The table below gives the bulk modulus, Poisson's ratio and lattice parameter a of 6 crystals with the Heusler structure that contain gold, as calculated with PET-MAD-S 1.6 in UPET.

| crystal | bulk modulus (GPa) | Poisson's ratio | a (Å) |
|---|---|---|---|
| InCuAu2 | 117.0 | 0.471 | 6.472 |
| Mg2AgAu | 78.5 | 0.333 | 6.553 |
| ScAuHg2 | 86.6 | 0.386 | 6.830 |
| Ca2AuP | 53.5 | 0.260 | 7.118 |
| Sr2AuP | 47.2 | 0.250 | 7.500 |
| Ba2AuP | 42.3 | 0.276 | 7.877 |

Where the lattice parameter a is larger, the bulk modulus is mostly lower. Against this tendency, ScAuHg2 has a larger lattice parameter a than Mg2AgAu (6.830 Å against 6.553 Å) and still a higher bulk modulus (86.6 GPa against 78.5 GPa).

The bulk modulus is highest for InCuAu2 (117.0 GPa) and lowest for Ba2AuP (42.3 GPa). The mean bulk modulus is 47.7 GPa among the 3 crystals that contain phosphorus and 94.0 GPa among the others.